# Electron affinity, minimum direct gap and ionisation energy of films with (110) faces

For 10 films with (110) faces, we calculated the electron affinity, minimum direct gap and ionisation energy with rSCAN, using GPAW. The results are collected in the following table. For the geometry, we used structures that had already been relaxed with PBEsol.

```
crystal	crystal structure	film	electron affinity (eV)	minimum direct gap (eV)	ionisation energy (eV)
LiCl(110)	rock salt	12.6 Å	1.2	5.8	7.04
LiH(110)	rock salt	4.2 Å	1.2	3.3	4.22
Na2Te(110)	antifluorite	10.2 Å	2.4	2.6	4.93
GeS2(110)	I-42d	9.8 Å	4.7	2.3	6.96
GaCuSe2(110)	I-42d	4.0 Å	3.7	2.2	5.79
GaP(110)	zinc blende	13.5 Å	4.4	2.0	5.64
Ge(110)	Ia-3	4.9 Å, H-capped	3.4	1.8	5.06
CdTe(110)	zinc blende	11.4 Å	3.8	1.7	5.54
SiGe(110)	zinc blende	11.7 Å, H-capped	3.5	1.2	4.66
ZnSnAs2(110)	I-42d	6.2 Å	5.0	0.6	5.14
```

The largest minimum direct gap in the table belongs to LiCl(110), with 5.8 eV, and the smallest to ZnSnAs2(110), with 0.6 eV. The electron affinity and the minimum direct gap tend to move in opposite directions: where the electron affinity is larger, the minimum direct gap is usually smaller. An exception: GeS2(110) has an electron affinity of 4.7 eV and SiGe(110) one of 3.5 eV, so the electron affinity of GeS2(110) is larger. Even so, the minimum direct gap of GeS2(110) (2.3 eV) is larger than that of SiGe(110) (1.2 eV).